### Calculated minimum direct gap and mean nearest-neighbour distance for films that contain tin

This table gives calculated values of the minimum direct gap and mean nearest-neighbour distance for 9 films that contain tin. All calculations were carried out with PBEsol in GPAW.

```
crystal           crystal structure                    film  minimum direct gap (eV)  mean nearest-neighbour distance (Å)
Na2ZnSnO4(010)                 C2/m                   4.7 Å                      0.3                               2.0390
LiZnSnAs2(11-20)                  –  8 Å, Zn at the surface                      0.3                               2.5270
Sn2PbSe3(11-20)               P-3m1                   8.5 Å                      0.7                               2.7754
SnPb2Se3(100)                I4/mmm                   8.6 Å                      0.7                               2.8382
CdSnAs2(110)                  I-42d                   8.6 Å                      0.7                               2.5941
SnO2(001)                      Pa-3                   5.1 Å                      1.2                               2.0057
MgSn2Br6(10-10)               P-31m                  12.3 Å                      2.1                               2.7138
HfSnO4(010)                  P2_1/c                   9.6 Å                      2.5                               2.0134
Cs2SnF6(11-20)                P-3m1                  12.6 Å                      5.2                               2.1985
```

In this table there is no clear relation between the minimum direct gap and the mean nearest-neighbour distance. Of the crystals in the table, SnPb2Se3(100) has the largest mean nearest-neighbour distance (2.8382 Å) and SnO2(001) the smallest mean nearest-neighbour distance (2.0057 Å).